Calculated with PBEsol in VASP, the band gap and density of 12 crystals of space group P6_222 are collected in the table below.

| crystal | band gap (eV) | density (g/cm³) |
|---|---|---|
| CO2 | 6.17 | 3.0 |
| CaSO4 | 5.84 | 2.6 |
| SiO2 | 5.52 | 2.4 |
| HfO2 | 4.53 | 4.8 |
| CaSeO4 | 3.66 | 3.1 |
| SiS2 | 2.02 | 2.0 |
| SiSe2 | 0.91 | 3.3 |
| ZnTe | 0.45 | 6.4 |
| NdPO4 | 0.39 | 4.4 |
| CePO4 | 0.00 | 4.2 |
| MoC2 | 0.00 | 7.8 |
| TaSi2 | 0.00 | 9.2 |

Density ranges from 2.0 g/cm³ for SiS2 to 9.2 g/cm³ for TaSi2. Density and band gap tend to move in opposite directions here: a larger band gap mostly comes with a lower density. Against the tendency, CO2 has a larger band gap than SiS2 (6.17 eV against 2.02 eV) and still a density that is higher, 3.0 g/cm³ against 2.0 g/cm³. Averaged over the 7 crystals that contain oxygen, the density is 3.5 g/cm³. For the rest it is 5.7 g/cm³.